**Calculated substitution energy and maximum gap near the Fermi level of arsenic-doped crystals that contain sulfur**

The following table holds the substitution energy and maximum gap near the Fermi level of 18 arsenic-doped crystals that contain sulfur. The values come from calculations in GPAW with PBE+D3(BJ).

```
crystal     crystal structure                                                                defect  substitution energy (eV)  max. gap near the Fermi level (eV)
ZrHfS4                   P2/m     As-doped, +2% biaxial strain in the (100) plane, cell of 24 atoms                       2.8                                0.44
Ga3InS4                  P3m1                                            As-doped, cell of 32 atoms                       2.3                                0.94
WS2                  P6_3/mmc  As-doped, +2.4% biaxial strain in the (0001) plane, cell of 24 atoms                       2.0                                0.39
WSeS                    P-3m1  As-doped, +1.5% biaxial strain in the (0001) plane, cell of 24 atoms                       2.0                                0.41
MoS2                 P6_3/mmc                                            As-doped, cell of 24 atoms                       2.0                                0.49
GaIn3Se2S2               P3m1                                            As-doped, cell of 32 atoms                       1.8                                0.27
GaS                      R-3m  As-doped, +2.4% biaxial strain in the (0001) plane, cell of 64 atoms                       1.8                                0.73
SbSI                     Pnma                                            As-doped, cell of 24 atoms                       1.7                                1.04
SnSeS                    P3m1                                            As-doped, cell of 27 atoms                       1.6                                0.25
CrWSe2S2                 P3m1    As-doped, −2% biaxial strain in the (0001) plane, cell of 24 atoms                       1.6                                0.24
W3MoSe4S4               P-6m2                                            As-doped, cell of 36 atoms                       1.5                                0.60
WMoSe3S                  P3m1    As-doped, −2% biaxial strain in the (0001) plane, cell of 24 atoms                       1.5                                0.60
W3MoSe3S5                  Cm                                            As-doped, cell of 24 atoms                       1.5                                0.65
W2Mo2Se7S                  Pm                                            As-doped, cell of 24 atoms                       1.4                                0.52
MoSeS                   P-6m2                                            As-doped, cell of 36 atoms                       1.4                                0.25
Mo4TeSe4S3                 Cm                                            As-doped, cell of 24 atoms                       1.4                                0.41
Mo2Se3S                Pmn2_1                                            As-doped, cell of 24 atoms                       1.4                                0.39
WMo2Se3S3                  Cm                                            As-doped, cell of 27 atoms                       1.3                                0.61
```

Of all entries, As-doped SbSI has the largest maximum gap near the Fermi level (1.04 eV) and As-doped CrWSe2S2 the smallest maximum gap near the Fermi level (0.24 eV). The substitution energy and the maximum gap near the Fermi level appear unrelated in these data. Averaged over the 12 crystals that contain selenium, the maximum gap near the Fermi level is 0.43 eV. For the remaining crystals it is 0.67 eV.